This table holds calculated band gap, surface energy and mean nearest-neighbour distance for 9 films that contain indium. The calculations used PBEsol and were run in Quantum ESPRESSO.

```
crystal          crystal structure   film  band gap (eV)  surface energy (J/m²)  mean nearest-neighbour distance (Å)
Sc3AlInN5(010)                Imm2  6.7 Å            0.9                  1.133                               2.1551
InN(110)               zinc blende  7.1 Å            0.6                  1.448                               2.0985
AlInAs2(100)                Pmn2_1  6.2 Å            0.6                  0.694                               2.4936
Li5In4(0001)                 P-3m1  8.8 Å            0.0                  0.660                               2.8513
ScGaInN3(11-20)               P3m1  4.8 Å            0.0                  2.221                               2.0692
In3Ni2(0001)                 P-3m1  5.3 Å            0.0                  1.142                               2.6500
ScInN2(110)                 P4/mmm  6.8 Å            0.0                  1.066                               2.2244
Al3GaInAs5(100)               Imm2  6.1 Å            0.0                  0.769                               2.4752
YInN2(110)                  P4/mmm  4.8 Å            0.0                  0.909                               2.2667
```

The highest surface energy is found for ScGaInN3(11-20), with 2.221 J/m². The lowest is found for Li5In4(0001), with 0.660 J/m². A higher surface energy tends to go with a smaller mean nearest-neighbour distance. This is a tendency, not a strict rule. The tendency does not hold for In3Ni2(0001) and YInN2(110). Here In3Ni2(0001) has the higher surface energy, 1.142 J/m² against 0.909 J/m², but a larger mean nearest-neighbour distance, 2.6500 Å against 2.2667 Å. Compare Sc3AlInN5(010) (surface energy 1.133 J/m², mean nearest-neighbour distance 2.1551 Å) with In3Ni2(0001) (surface energy 1.142 J/m², mean nearest-neighbour distance 2.6500 Å). The surface energies are close, the mean nearest-neighbour distances clearly differ.